# Films that contain gallium and their calculated electron affinity, ionisation energy and band gap

The following table contains electron affinity, ionisation energy and band gap for 10 films that contain gallium. The values were calculated with CP2K at the PBE+D3 level. The crystal structures were relaxed beforehand with PBE.

| crystal | crystal structure | film | electron affinity (eV) | ionisation energy (eV) | band gap (eV) |
|---|---|---|---|---|---|
| Ga2O3(0001) | R-3c | 9.1 Å | 4.242 | 6.834 | 2.6 |
| Al2Ga2InAs5(010) | Cm | 4.1 Å | 3.668 | 5.417 | 1.7 |
| Ga5SbAs2P2(11-20) | R3m | 4.1 Å | 3.778 | 5.335 | 1.6 |
| Ga2In3P5(100) | I-4m2 | 8.2 Å | 3.970 | 5.268 | 1.3 |
| Al3Ga2As2P3(11-20) | R3m | 7.9 Å | 4.252 | 5.533 | 1.3 |
| GaInAsP(010) | Cm | 6.2 Å | 4.362 | 5.410 | 1.0 |
| GaInSb2(11-20) | P3m1 | 9.1 Å | 3.807 | 4.742 | 0.9 |
| AlGaInAs3(010) | – | 10 Å, As at the surface | 4.144 | 4.940 | 0.8 |
| Ga2In2AsP3(11-20) | R3m | 6.1 Å | 4.686 | 5.260 | 0.6 |
| AlGa3Bi2As2(010) | Cm | 10.8 Å | 4.071 | 4.515 | 0.4 |

The ionisation energy ranges from 4.515 eV for AlGa3Bi2As2(010) to 6.834 eV for Ga2O3(0001). Where the ionisation energy is higher, the band gap is, as a rule, larger too. An exception is formed by Ga2In2AsP3(11-20) and GaInSb2(11-20): the ionisation energy of Ga2In2AsP3(11-20) (5.260 eV) is higher than that of GaInSb2(11-20) (4.742 eV), yet its band gap (0.6 eV) is smaller than that of GaInSb2(11-20) (0.9 eV).